### Computed mean nearest-neighbour distance and surface energy of films that contain zinc

The table lists 14 films that contain zinc with their mean nearest-neighbour distance and surface energy. All values were calculated with PET-MAD-S 1.6 in UPET.

```
crystal	crystal structure	film	mean nearest-neighbour distance (Å)	surface energy (J/m²)
ZnSiN2(11-20)	P3m1	10.7 Å	1.7583	1.1
ScZnInO4(11-20)	R3m	3.4 Å	1.9569	1.0
ZnS(11-20)	R3m	3.8 Å	2.2468	0.4
Zn5SeS4(11-20)	R3m	5.8 Å	2.2859	0.5
ZnBe2CdTe3Se(010)	Cm	8.2 Å	2.3865	0.4
ZnCd2SeS2(010)	Imm2	12.1 Å	2.4043	0.5
ZnNi(110)	P4/mmm	9.6 Å	2.4522	1.8
ZnCdHgSe3(11-20)	P3m1	10.5 Å	2.5276	0.3
Ti2ZnSi(110)	Pmmm	8.9 Å	2.6744	1.8
Mg2ZnHgTe4(11-20)	R3m	9.1 Å	2.7042	0.3
TiZn(110)	CsCl type	4.4 Å	2.7344	2.0
ZnAg3(111)	Cu3Au type	11.5 Å	2.8322	0.9
NaZnSb(100)	P4/nmm	11.0 Å	2.8352	0.5
BaHfZn2(110)	P4/mmm	7.5 Å	2.8882	0.7
```

The largest mean nearest-neighbour distance in the table belongs to BaHfZn2(110), at 2.8882 Å. The smallest belongs to ZnSiN2(11-20), at 1.7583 Å. No clear link between the mean nearest-neighbour distance and the surface energy appears in these data. Ti2ZnSi(110) and Mg2ZnHgTe4(11-20) have nearly the same mean nearest-neighbour distance, at 2.6744 Å and 2.7042 Å. Their values of the surface energy differ clearly, at 1.8 J/m² and 0.3 J/m².